## A look at maximum atomic spin moment, density of states near the Fermi level and mean nearest-neighbour distance in films with (110) faces

None of the numbers below were measured. The maximum atomic spin moment, density of states near the Fermi level and mean nearest-neighbour distance of these 11 films with (110) faces were calculated with PBEsol in VASP.

| crystal | crystal structure | film | max. spin moment of an atom (μB) | DOS within 0.2 eV of the Fermi level (states/eV per atom) | mean nearest-neighbour distance (Å) |
|---|---|---|---|---|---|
| Ni(110) | fcc | 12.2 Å | 0.753 | 1.7 | 2.398 |
| TiTa2(110) | – | 14 Å, Ti at the surface | 0.575 | 1.5 | 2.741 |
| Co2NiPd(110) | Pmmm | 8.3 Å | 1.863 | 1.2 | 2.409 |
| FeCo2Pt(110) | – | 8 Å, Pt at the surface | 2.716 | 1.1 | 2.413 |
| GaFe3(110) | Fm-3m | 4.0 Å | 2.630 | 1.1 | 2.393 |
| FeNi(110) | P4/mmm | 5.3 Å | 2.923 | 1.0 | 2.442 |
| TiFeRh2(110) | – | 8 Å, Ti at the surface | 2.961 | 1.0 | 2.572 |
| AlFeNi2(110) | – | 8 Å, Fe at the surface | 2.993 | 0.9 | 2.419 |
| Mn2ZnAl(110) | P4/mmm | 5.8 Å | 3.093 | 0.8 | 2.558 |
| Mn2CoGe(110) | F-43m | 4.0 Å | 3.669 | 0.8 | 2.455 |
| KMnFeAs2(110) | Cmme | 4.9 Å | 2.573 | 0.7 | 2.447 |

Of all the crystals here, Ni(110) has the highest density of states near the Fermi level (1.7 states/eV per atom) and KMnFeAs2(110) the lowest (0.7 states/eV per atom). A larger maximum atomic spin moment mostly comes with a lower density of states near the Fermi level. Compare TiFeRh2(110) with KMnFeAs2(110). TiFeRh2(110) has a larger maximum atomic spin moment, 2.961 μB against 2.573 μB, and still its density of states near the Fermi level, at 1.0 states/eV per atom, is higher than that of KMnFeAs2(110), at 0.7 states/eV per atom.